**Results for crystals that contain aluminium: band gap, linear thermal expansion coefficient at 300 K and Grüneisen parameter**

The table below lists the band gap, linear thermal expansion coefficient at 300 K and Grüneisen parameter of 6 crystals that contain aluminium, calculated with PBEsol in VASP 6.6.1.

```
crystal    structure  band gap (eV)  linear thermal expansion at 300 K (×10⁻⁶/K)  Grüneisen parameter at 300 K
GaAl3N4        P-4m2            3.1                                            3                           0.8
Al3GaSb4          Pm            0.5                                            5                           0.6
Al2CdS4          I-4            2.9                                            7                           0.5
Al2Os         I4/mmm            0.3                                            7                           1.7
Al3NiRhRu       P4mm            0.0                                            9                           1.8
Al5W          P6_322            0.0                                           10                           1.6
```

Crystals with a larger linear thermal expansion coefficient at 300 K tend to have a smaller band gap. Not every pair fits. Take Al2CdS4 (linear thermal expansion coefficient at 300 K 7 ×10⁻⁶/K, band gap 2.9 eV) and Al3GaSb4 (linear thermal expansion coefficient at 300 K 5 ×10⁻⁶/K, band gap 0.5 eV): Al2CdS4 has the larger linear thermal expansion coefficient at 300 K, yet its band gap is larger.